Results for the change in volume per atom and distance to the site's neighbours of point defects in crystals that contain antimony

For 10 point defects in crystals that contain antimony, the change in volume per atom and distance to the site's neighbours were computed at the PBE level with CP2K. The values are given in the table.

| crystal | crystal structure | defect | change in volume (%) | mean distance to neighbours (Å) |
|---|---|---|---|---|
| GaAlSb2 | R3m | Sn-doped, cell of 28 atoms | 2.76 | 2.8719 |
| ZnSnSb2 | I-42d | 25% Ag | 1.02 | 2.7350 |
| LuNiSb | half-Heusler | Cu-doped, cell of 24 atoms | 0.63 | 2.7706 |
| LaPtSb | half-Heusler | Cd-doped, cell of 24 atoms | 0.46 | 3.0571 |
| LaSbTe | Cmme | Nb-doped, +0.8% biaxial strain in the (110) plane, cell of 24 atoms | -0.42 | 3.2231 |
| GaInSb2 | P-4m2 | Ru-doped, cell of 32 atoms | -0.62 | 2.5954 |
| Sb | C2/m | 12.5% Sn, −1% biaxial strain in the (10-10) plane | -1.13 | 3.0055 |
| AuSb2 | Pa-3 | Pt-doped, cell of 24 atoms | -1.18 | 2.7527 |
| NbSb2 | C2/m | 25% W | -1.40 | 2.9377 |
| TaNb5Sb6 | Cm | 16.7% Si | -3.65 | 2.6217 |

The values gave no indication of a clear link between the change in volume per atom and the distance to the site's neighbours. The distance to the site's neighbours ranged from 2.5954 Å for Ru-doped GaInSb2 to 3.2231 Å for Nb-doped LaSbTe.